### Computed density of states near the Fermi level, distance to the site's neighbours, change in volume per atom and substitution energy for a set of germanium-doped crystals

Every value in the table below is a calculated one: VASP 6.6.1 was used with PBEsol to obtain the density of states near the Fermi level, distance to the site's neighbours, change in volume per atom and substitution energy of 12 germanium-doped crystals.

```
crystal    crystal structure                      defect  DOS within 0.4 eV of the Fermi level (states/eV per atom)  mean distance to neighbours (Å)  change in volume (%)  substitution energy (eV)
B6AsP2N3                  Cm  Ge-doped, cell of 24 atoms                                                      0.048                            1.976                  1.04                       2.1
Al2GaBSb4               P3m1  Ge-doped, cell of 32 atoms                                                      0.137                            2.665                  0.25                       0.9
AlBSb2                   R3m  Ge-doped, cell of 28 atoms                                                      0.141                            2.749                  3.58                      −0.9
HfC                rock salt  Ge-doped, cell of 32 atoms                                                      0.154                            2.474                  3.28                       3.2
SrAg4SbAs                R3m  Ge-doped, cell of 28 atoms                                                      0.199                            2.675                  0.23                       0.5
K2AgBiSb2              P-4m2  Ge-doped, cell of 24 atoms                                                      0.223                            2.723                 −1.11                      −0.1
CrAlB3                    Cm  Ge-doped, cell of 30 atoms                                                      0.266                            2.046                  4.16                       1.6
TiMo3C2N2              P-3m1  Ge-doped, cell of 32 atoms                                                      0.358                            2.346                  3.57                       3.3
TiAl6Mo               P4/mmm  Ge-doped, cell of 32 atoms                                                      0.403                            2.774                 −0.11                       0.0
AlNi               CsCl type  Ge-doped, cell of 32 atoms                                                      0.413                            2.460                  0.12                       0.9
CaSi                    Cmcm  Ge-doped, cell of 32 atoms                                                      0.425                            2.495                  0.25                      −0.2
Ti3AlCo4               Im-3m  Ge-doped, cell of 32 atoms                                                      0.915                            2.503                  0.08                       0.6
```

At one end of the range is Ge-doped TiMo3C2N2, whose substitution energy is highest in the table at 3.3 eV, and at the other end is Ge-doped AlBSb2, whose substitution energy is lowest, at −0.9 eV. As a rule, though not without exceptions, the crystals whose substitution energy is higher have a smaller distance to the site's neighbours. One exception is worth pointing out: Ge-doped SrAg4SbAs has a higher substitution energy than Ge-doped CaSi (0.5 eV against −0.2 eV), but its distance to the site's neighbours is larger, 2.675 Å compared with 2.495 Å. We see a further exception when Ge-doped HfC is compared with Ge-doped CrAlB3. Here Ge-doped HfC has the higher substitution energy, 3.2 eV against 1.6 eV for Ge-doped CrAlB3. Its distance to the site's neighbours, however, is larger: 2.474 Å for Ge-doped HfC and 2.046 Å for Ge-doped CrAlB3. The 4 crystals that contain antimony have a mean substitution energy of 0.1 eV, while the rest average 1.4 eV.

The defects are taken as neutral. Their energies are given for atoms exchanged with the pure elements.